The table below gives calculated maximum zone-centre phonon frequency without LO shift, minimum optical phonon frequency and mean nearest-neighbour distance for 12 crystals that contain antimony, obtained with PET-OMAD-S as implemented in UPET 0.3.1.

```
crystal      structure  max. phonon at Γ, no LO shift (cm⁻¹)  min. optical phonon at Γ (cm⁻¹)  mean nearest-neighbour distance (Å)
Ga6SbAsP4         C222                                 350.2                             70.5                                 2.40
In4B2Sb3P3        P3m1                                 664.6                             23.5                                 2.38
AlGa3SbAs3          Cm                                 335.2                             53.9                                 2.47
GaIn5Sb6          P3m1                                 196.4                             22.1                                 2.78
GeSb2S4          I-4m2                                 226.6                           -146.1                                 2.67
BaMg2Sb2         P-3m1                                 230.2                             70.3                                 3.00
SrSiSb              R3                                 398.6                            -60.4                                 2.77
Cu6SnSb           Pmm2                                 211.6                             80.2                                 2.60
Ga4SbAsP2           Cm                                 356.1                             53.0                                 2.40
AlGa7Sb2As6         R3                                 310.9                             56.9                                 2.47
Al6Sb5As            Pm                                 342.0                             45.8                                 2.60
InB3Sb4            R3m                                 610.4                             32.5                                 2.35
```

Crystals with a higher maximum zone-centre phonon frequency without LO shift generally have a smaller mean nearest-neighbour distance, although the pattern is not without exceptions. The trend does not hold for SrSiSb and AlGa7Sb2As6. Although SrSiSb has the higher maximum zone-centre phonon frequency without LO shift of the two (398.6 cm⁻¹ versus 310.9 cm⁻¹), its mean nearest-neighbour distance of 2.77 Å is larger than that of AlGa7Sb2As6 (2.47 Å). BaMg2Sb2 has the largest mean nearest-neighbour distance of all entries, at 3.00 Å. At the other end is InB3Sb4, with 2.35 Å. Imaginary phonon frequencies appear in the table with a minus sign. A structure with one or more of these is not stable in this form. Calculations of this kind cannot tell whether every crystal listed here can be made. Some are known only as theoretical structures.